### Calculated lattice parameter a, density and minimum direct gap of crystals of space group P3m1

Calculated values of lattice parameter a, density and minimum direct gap for 8 crystals of space group P3m1 follow. Method: r2SCAN+D3(BJ). Program: GPAW. Unlike the other columns, the mean atomic mass follows directly from the formula.

| crystal | a (Å) | density (g/cm³) | mean atomic mass (u) | minimum direct gap (eV) |
|---|---|---|---|---|
| SnPBr | 3.8731 | 4.7 | 77 | 1.4 |
| Ga5In3Te3Se5 | 3.9627 | 5.4 | 92 | 0.3 |
| BiSbTe3 | 4.3309 | 7.1 | 143 | 0.4 |
| LaInTe3 | 4.5641 | 5.5 | 127 | 0.7 |
| Al3AsP2 | 3.9067 | 2.9 | 36 | 2.9 |
| Al2SbP | 4.0811 | 3.5 | 52 | 0.8 |
| In3AsP2 | 4.1980 | 5.1 | 80 | 0.7 |
| ZnCd2Se3 | 4.1841 | 5.6 | 88 | 1.1 |

Where the mean atomic mass is higher, the lattice parameter a is usually larger too. Compare Ga5In3Te3Se5 and In3AsP2: mean atomic mass 92 u against 80 u, lattice parameter a 3.9627 Å against 4.1980 Å. Despite the higher mean atomic mass, Ga5In3Te3Se5 has the smaller lattice parameter a.